Listed are 11 crystals that contain ruthenium and their density of states near the Fermi level, net spin moment per atom and degree of spin polarisation near the Fermi level. The calculations used r2SCAN and were carried out in Quantum ESPRESSO. Relaxation of the structures was done earlier, using PBE. No calculation lies behind the mean atomic mass. It follows directly from the formula.

| crystal | structure | DOS within 0.2 eV of the Fermi level (states/eV per atom) | net moment per atom (μB) | degree of spin polarisation (%) | mean atomic mass (u) |
|---|---|---|---|---|---|
| Ba2TaRuO6 | Fm-3m | 0.34 | 0.100 | 100 | 65.3 |
| Co3RuSi4 | R3 | 0.46 | 0.184 | 46 | 48.8 |
| Cu6PdRuN2 | P4/mmm | 0.39 | 0.198 | 72 | 61.7 |
| Ba2TiRuO6 | Fm-3m | 0.22 | 0.200 | 100 | 52.0 |
| RuH3 | R-3c | 0.25 | 0.221 | 69 | 26.0 |
| CoRu | P-3m1 | 0.97 | 0.876 | 20 | 80.0 |
| CoNiPtRu | Pmmm | 0.44 | 1.359 | 22 | 103.4 |
| CoRu | R-3m | 0.86 | 1.485 | 5 | 80.0 |
| MnCoNiRu | Pmmm | 1.07 | 1.655 | 2 | 68.4 |
| CoRu | CsCl type | 0.58 | 2.089 | 61 | 80.0 |
| Mn6PdRuN2 | P4/mmm | 0.73 | 2.311 | 20 | 56.5 |

At one end of the density of states near the Fermi level column stands MnCoNiRu with 1.07 states/eV per atom. At the other end stands Ba2TiRuO6 with 0.22 states/eV per atom. Crystals with a higher density of states near the Fermi level tend to have a lower degree of spin polarisation near the Fermi level. Compare CoRu (CsCl type) with CoNiPtRu. With 0.58 states/eV per atom against 0.44 states/eV per atom, CoRu (CsCl type) has the higher density of states near the Fermi level. Its degree of spin polarisation near the Fermi level, however, is higher, at 61 % against 22 %. Of the crystals listed, 6 contain cobalt. Their mean density of states near the Fermi level is 0.73 states/eV per atom, while the remaining crystals average 0.39 states/eV per atom. Such calculations leave open whether every one of these crystals can be made. Some of them exist only on paper.